Each row holds one of 9 crystals that contain manganese, with its maximum atomic spin moment, shear modulus and transverse speed of sound as calculated by r2SCAN in the unnamed plane-wave code.

| crystal | structure | max. spin moment of an atom (μB) | shear modulus (GPa) | transverse speed of sound (km/s) |
|---|---|---|---|---|
| MnRu5Sn6 | C2/m | 3.77 | 65.8 | 2.712 |
| MnCO3 | R-3c | 4.26 | 47.5 | 3.562 |
| MnPdSb | half-Heusler | 4.19 | 29.7 | 1.944 |
| TiMnCo4Sn2 | P4/mmm | 3.61 | 91.5 | 3.222 |
| La2MnCdO6 | R-3 | 2.65 | 42.2 | 2.460 |
| MnHgO3 | cubic perovskite | 2.42 | 88.4 | 3.053 |
| MnGaInTe4 | I-4 | 4.52 | 15.8 | 1.726 |
| La2MnZnO6 | R-3 | 2.63 | 66.4 | 3.088 |
| RbMnF3 | cubic perovskite | 4.22 | 33.8 | 2.788 |

As a rule, though not without exceptions, the maximum atomic spin moment is smaller where the shear modulus is higher. Compare MnRu5Sn6 with La2MnCdO6: MnRu5Sn6 has a higher shear modulus (65.8 GPa against 42.2 GPa), and still its maximum atomic spin moment is larger (3.77 μB against 2.65 μB). With shear moduli of 65.8 GPa and 66.4 GPa, MnRu5Sn6 and La2MnZnO6 are almost alike in this respect. Their maximum atomic spin moments, 3.77 μB and 2.63 μB, are not.